# The maximum gap near the Fermi level, change in volume per atom and distance to the site's neighbours of antimony-doped crystals that contain germanium

This table covers 10 antimony-doped crystals that contain germanium. Their maximum gap near the Fermi level, change in volume per atom and distance to the site's neighbours were obtained from calculations with PBE in CP2K 2026.2.

```
crystal     crystal structure                                                             defect  max. gap near the Fermi level (eV)  change in volume (%)  mean distance to neighbours (Å)
SiGeO4                   Cmmm  Sb-doped, +1% biaxial strain in the (001) plane, cell of 24 atoms                               1.150                  5.16                           2.0551
Si3Ge3N8                   Pm                                         Sb-doped, cell of 28 atoms                               1.600                  3.85                           2.0675
Ge3N4                  P6_3/m                                         Sb-doped, cell of 28 atoms                               1.117                  3.43                           2.0855
Si2Ge3                     Cm                                         Sb-doped, cell of 30 atoms                               0.293                  2.58                           2.6523
Si3Ge5                   P3m1                                         Sb-doped, cell of 32 atoms                               0.245                  2.01                           2.6369
Si5Ge                   I-4m2                                         Sb-doped, cell of 30 atoms                               0.613                  1.72                           2.6231
HfGeSn2O8                Cmm2                                         Sb-doped, cell of 24 atoms                               0.547                  1.71                           2.1503
SiGe                       Cm                                         Sb-doped, cell of 36 atoms                               0.488                  1.18                           2.6485
Ge3TeSeS                   Cm                                         Sb-doped, cell of 24 atoms                               0.403                  0.43                           2.7788
Ge2SnTe2Se               P3m1                                         Sb-doped, cell of 24 atoms                               0.377                 -1.09                           2.7995
```

- Where the maximum gap near the Fermi level is larger, the distance to the site's neighbours is usually smaller.
- One departure from the trend concerns Sb-doped Ge3TeSeS and Sb-doped Si3Ge5. The maximum gap near the Fermi level is 0.403 eV for Sb-doped Ge3TeSeS and 0.245 eV for Sb-doped Si3Ge5, while the distance to the site's neighbours is 2.7788 Å and 2.6369 Å respectively, so the distance to the site's neighbours of Sb-doped Ge3TeSeS is larger.
- Among the crystals listed, Sb-doped Si3Ge3N8 has the largest maximum gap near the Fermi level, at 1.600 eV, and Sb-doped Si3Ge5 the smallest maximum gap near the Fermi level, at 0.245 eV.